For this report, 7 films with (0001) faces were studied. Their ionisation energy and minimum direct gap, as calculated with PBE in Quantum ESPRESSO 7.5, are shown in the table.

<table>
<tr><th>crystal</th><th>crystal structure</th><th>film</th><th>ionisation energy (eV)</th><th>minimum direct gap (eV)</th></tr>
<tr><td>Na3Sb(0001)</td><td>P6_3/mmc</td><td>19.1 Å</td><td>2.839</td><td>0.49</td></tr>
<tr><td>Y2O3(0001)</td><td>R-3c</td><td>15.2 Å</td><td>3.465</td><td>2.33</td></tr>
<tr><td>Sn(0001)</td><td>P6_3/mmc</td><td>7.7 Å, H-capped</td><td>4.733</td><td>0.15</td></tr>
<tr><td>AlGaO3(0001)</td><td>R-3</td><td>4.5 Å</td><td>5.860</td><td>2.72</td></tr>
<tr><td>Al2O3(0001)</td><td>R-3c</td><td>17.5 Å</td><td>6.515</td><td>4.77</td></tr>
<tr><td>LiTaO3(0001)</td><td>R-3</td><td>4.8 Å</td><td>6.615</td><td>4.52</td></tr>
<tr><td>LuF3(0001)</td><td>P-3c1</td><td>10.3 Å</td><td>8.850</td><td>6.85</td></tr>
</table>

The ionisation energy and the minimum direct gap seem to follow each other: in most cases, a crystal with a higher ionisation energy also has a larger minimum direct gap. An exception is Sn(0001): its ionisation energy is higher than that of Na3Sb(0001) (4.733 eV against 2.839 eV), yet its minimum direct gap is smaller (0.15 eV against 0.49 eV).